Computed Poisson's ratio and Debye temperature for crystals of three elements

We calculate Poisson's ratio and Debye temperature for 14 crystals of three elements with LDA, running SIESTA, and list the results below.

| crystal | Poisson's ratio | elastic Debye temperature (K) |
|---|---|---|
| GaInSb2 (P3m1) | 0.28 | 221 |
| Zn2PBr (P3m1) | 0.35 | 222 |
| Zn2TeS (P3m1) | 0.33 | 259 |
| Rb3TaO8 (I-42m) | 0.32 | 266 |
| Mg2SeS (Cm) | 0.37 | 277 |
| NaLi2Sb (P6_3mc) | 0.21 | 303 |
| ZnCd2F6 (P-3m1) | 0.40 | 316 |
| Cd2SO (P4/mmm) | 0.33 | 330 |
| LiCdN (half-Heusler) | 0.36 | 346 |
| AlRu2Mo (Heusler) | 0.34 | 445 |
| MgZnO2 (P3m1) | 0.37 | 451 |
| NaCaP (P-62m) | 0.20 | 462 |
| SrTiO3 (I4/mcm) | 0.27 | 653 |
| BSbO4 (I4_1/amd) | 0.28 | 698 |

For this set, knowing the Poisson's ratio tells us little about the Debye temperature.